# Films with (11-20) faces and their band gap and electron affinity

We have now calculated the band gap and electron affinity for 13 films with (11-20) faces, using PBEsol in Quantum ESPRESSO 7.5, and the results are collected in the table.

```
crystal           crystal structure                   film  band gap (eV)  electron affinity (eV)
CsRbH2(11-20)                  R-3m                  4.3 Å            2.3                    0.82
NaBeAs(11-20)              P6_3/mmc                  3.8 Å            1.6                    2.67
Mg3ZnO4(11-20)                 R-3m                  6.0 Å            1.5                    3.33
GaInSbN(11-20)                  R3m                  3.9 Å            1.5                    3.65
SiGe(11-20)                    P3m1        5.9 Å, H-capped            1.4                    3.27
MgHg2SeS2(11-20)               P3m1                  6.3 Å            1.3                    4.29
Mg2AsI(11-20)                  P3m1                  8.2 Å            1.2                    3.71
In2AsP(11-20)                  P3m1                  6.3 Å            1.1                    4.28
Ga3In2As5(11-20)                R3m                  8.2 Å            1.0                    3.96
CdSiN2(11-20)                   R3m                  4.7 Å            0.5                    4.66
CdSiP2(11-20)                     –  8 Å, P at the surface            0.5                    4.67
Mg3ZnS4(11-20)                 R-3m                  5.5 Å            0.4                    4.24
Ga5As4P(11-20)                  R3m                  6.0 Å            0.2                    4.89
```

The electron affinity ranges from 0.82 eV for CsRbH2(11-20) up to 4.89 eV for Ga5As4P(11-20). Where the band gap is larger, the electron affinity is usually smaller.

A case that breaks the pattern is MgHg2SeS2(11-20) next to Ga3In2As5(11-20). Its band gap is larger, 1.3 eV compared with 1.0 eV, and still its electron affinity is larger, 4.29 eV compared with 3.96 eV. If we take only the 3 crystals that contain phosphorus, their mean electron affinity is 4.61 eV, while the rest of the table averages 3.46 eV.